Listed: net spin moment per atom and density of states near the Fermi level of 8 films with (111) faces, computed with LDA in FLEUR. Prior to these calculations, all structures had been relaxed with PBEsol.

| crystal | crystal structure | film | net moment per atom (μB) | DOS within 0.2 eV of the Fermi level (states/eV per atom) |
|---|---|---|---|---|
| FeNi3(111) | Cu3Au type | 8.1 Å | 1.15 | 0.897 |
| Co(111) | fcc | 6.0 Å | 1.64 | 1.365 |
| Fe3Pt(111) | Cu3Au type | 8.5 Å | 2.01 | 1.375 |
| FeAg(111) | – | 9 Å, Fe at the surface | 1.51 | 1.471 |
| Fe9Pt5Ru6(111) | – | 11 Å, Ru at the surface | 0.89 | 1.472 |
| MnNi3(111) | Cu3Au type | 8.1 Å | 1.13 | 1.530 |
| Ni(111) | fcc | 6.0 Å | 0.65 | 1.971 |
| Ni2Au(111) | – | 7 Å, Ni at the surface | 0.43 | 2.228 |

A tendency is seen: as the net spin moment per atom rises, the density of states near the Fermi level mostly falls. Compare Fe3Pt(111) (net spin moment per atom 2.01 μB, density of states near the Fermi level 1.375 states/eV per atom) with FeNi3(111) (net spin moment per atom 1.15 μB, density of states near the Fermi level 0.897 states/eV per atom). Fe3Pt(111) has the larger net spin moment per atom, yet the higher density of states near the Fermi level.